**Mean nearest-neighbour distance and surface energy of films that contain niobium**

For each of 12 films that contain niobium, the table gives the mean nearest-neighbour distance and surface energy as calculated with SevenNet-l3i5 in SevenNet.

```
crystal         crystal structure    film  mean nearest-neighbour distance (Å)  surface energy (J/m²)
NbGaO4(010)                  P2/c  16.7 Å                               1.9226                    1.0
LuNbO4(001)                  P2/c  10.5 Å                               1.9603                    0.8
NbB2(11-20)                P6/mmm   6.2 Å                               1.9736                    1.9
TiNbC(11-20)                 P3m1   7.7 Å                               2.0763                    2.4
TaNbCN(11-20)                 R3m   4.7 Å                               2.1070                    2.5
HfNbCN(11-20)                P3m1   6.2 Å                               2.1216                    2.4
Ta2NbV2C5(001)               Immm  23.0 Å                               2.1539                    2.8
HfNbC2(11-20)               P-6m2   4.8 Å                               2.1696                    2.9
TiNbSi4(110)                 F222   8.3 Å                               2.5074                    2.3
NbP(11-20)                WC type  11.5 Å                               2.5245                    2.1
Ta2NbSi6(001)                C222   6.6 Å                               2.6153                    1.7
TaNb(110)               CsCl type  11.6 Å                               2.7830                    1.9
```

HfNbC2(11-20) has the highest surface energy (2.9 J/m²), while LuNbO4(001) has the lowest surface energy (0.8 J/m²). In this table the mean nearest-neighbour distance and the surface energy show no clear relation.